# Table of change in volume per atom, maximum gap near the Fermi level and substitution energy for germanium-doped crystals

The table below gives the change in volume per atom, maximum gap near the Fermi level and substitution energy of 9 germanium-doped crystals, as calculated with PBEsol in GPAW 26.7.0.

```
crystal   crystal structure                                                             defect  change in volume (%)  max. gap near the Fermi level (eV)  substitution energy (eV)
CuBS2                 I-42d                                         Ge-doped, cell of 32 atoms                  4.84                                0.87                      1.83
Al4GaAs5                R3m                                         Ge-doped, cell of 30 atoms                  0.36                                0.94                      1.81
Al4Sb3P                Pmm2  Ge-doped, +2% biaxial strain in the (001) plane, cell of 32 atoms                  0.35                                0.52                      1.37
AlGa2As3               Imm2  Ge-doped, −1% biaxial strain in the (001) plane, cell of 30 atoms                  0.29                                0.83                      1.28
Ga3AlAs4              P-4m2  Ge-doped, +1% biaxial strain in the (001) plane, cell of 32 atoms                  0.41                                0.37                      1.17
Si4SnC5                P3m1                                         Ge-doped, cell of 40 atoms                  0.71                                0.95                      1.16
Si3SnC4                P3m1                                         Ge-doped, cell of 32 atoms                  0.87                                1.02                      1.12
Ga2HgTe4                I-4                                         Ge-doped, cell of 35 atoms                  0.35                                0.49                      1.10
SiSnC2                 P3m1                                         Ge-doped, cell of 36 atoms                  0.70                                0.72                      0.86
```

The maximum gap near the Fermi level and the substitution energy do not appear to be related in any systematic way here. Defect energies are stated for neutral defects, with atoms exchanged with the pure elements.